The following table collects distance to the site's neighbours, density of states near the Fermi level and change in volume per atom for 6 point defects in crystals that contain palladium. These are calculated values, obtained with rev-vdW-DF2 using VASP.

| crystal | crystal structure | defect | mean distance to neighbours (Å) | DOS within 0.4 eV of the Fermi level (states/eV per atom) | change in volume (%) |
|---|---|---|---|---|---|
| PdSe2 | Pa-3 | 25% Co | 2.41 | 0.622 | -5.48 |
| PdPtTeS | R3m | Sb-doped, cell of 28 atoms | 2.57 | 0.516 | 1.87 |
| PdPtTe2 | R3m | 25% As | 2.46 | 0.506 | -4.39 |
| PdPtTe2S2 | Pm | Br-doped, cell of 24 atoms | 2.70 | 0.409 | 2.68 |
| Pd2Se3S | P2_1 | I-doped, cell of 24 atoms | 2.73 | 0.362 | 2.08 |
| PdPtS4 | P2/m | Sb-doped, cell of 24 atoms | 2.56 | 0.275 | 4.09 |

- There is a tendency in the table for the change in volume per atom to be smaller where the density of states near the Fermi level is higher.
- Sb-doped PdPtTeS and PdPtTe2 with 25% As are one example that goes against this tendency. Sb-doped PdPtTeS has the higher density of states near the Fermi level (0.516 states/eV per atom against 0.506 states/eV per atom), but its change in volume per atom is larger: 1.87 % against -4.39 %.
- Although Sb-doped PdPtTeS and PdPtTe2 with 25% As differ little in density of states near the Fermi level (0.516 states/eV per atom against 0.506 states/eV per atom), their changes in volume per atom are clearly apart: 1.87 % against -4.39 %.